For 10 point defects in crystals that contain oxygen, the table reports density of states near the Fermi level, change in volume per atom and substitution energy as obtained from calculations with r2SCAN. These calculations were carried out in the unnamed code.

```
crystal    crystal structure                                                            defect  DOS within 0.4 eV of the Fermi level (states/eV per atom)  change in volume (%)  substitution energy (eV)
CsO2                  I4/mmm  S-doped, −2% biaxial strain in the (001) plane, cell of 24 atoms                                                       1.17                  2.49                      −0.5
CsOs2O6                Fd-3m                                        Cl-doped, cell of 36 atoms                                                       0.52                  2.45                       1.0
RuO3                  P6_322                                        Cl-doped, cell of 24 atoms                                                       0.49                  4.17                       0.9
NbO                    Pm-3m                                         B-doped, cell of 24 atoms                                                       0.29                  1.69                       5.9
CaCu2O3                 Pmmn                                        Cl-doped, cell of 48 atoms                                                       0.26                  2.59                       2.1
BaNb4O6               P4/mmm                                        Sr-doped, cell of 44 atoms                                                       0.23                 −0.58                       0.3
Ba2Nb5O9              P4/mmm                                         F-doped, cell of 32 atoms                                                       0.23                  0.62                       1.1
SrCuO2                P4/mmm                                         F-doped, cell of 32 atoms                                                       0.17                  0.82                      −1.7
Ba2AlOsO6              Fm-3m                                        Sc-doped, cell of 30 atoms                                                       0.16                 −1.34                       0.3
ReMoO6                  P4mm                                        Ta-doped, cell of 32 atoms                                                       0.15                  1.56                      −2.8
```

Crystals with a higher density of states near the Fermi level tend to have a larger change in volume per atom. A counterexample is found in Sr-doped BaNb4O6 and Ta-doped ReMoO6. With 0.23 states/eV per atom against 0.15 states/eV per atom, Sr-doped BaNb4O6 has the higher density of states near the Fermi level. With −0.58 % against 1.56 %, its change in volume per atom is still smaller than that of Ta-doped ReMoO6. Another exception involves S-doped CsO2 and Cl-doped RuO3. Here S-doped CsO2 has a higher density of states near the Fermi level, 1.17 states/eV per atom versus 0.49 states/eV per atom. Its change in volume per atom of 2.49 % is still smaller than the 4.17 % of Cl-doped RuO3. Of the crystals listed, S-doped CsO2 has the highest density of states near the Fermi level, at 1.17 states/eV per atom. The lowest density of states near the Fermi level belongs to Ta-doped ReMoO6, at 0.15 states/eV per atom.

Defects here are uncharged. The pure elements serve as the reservoir for atoms added or removed.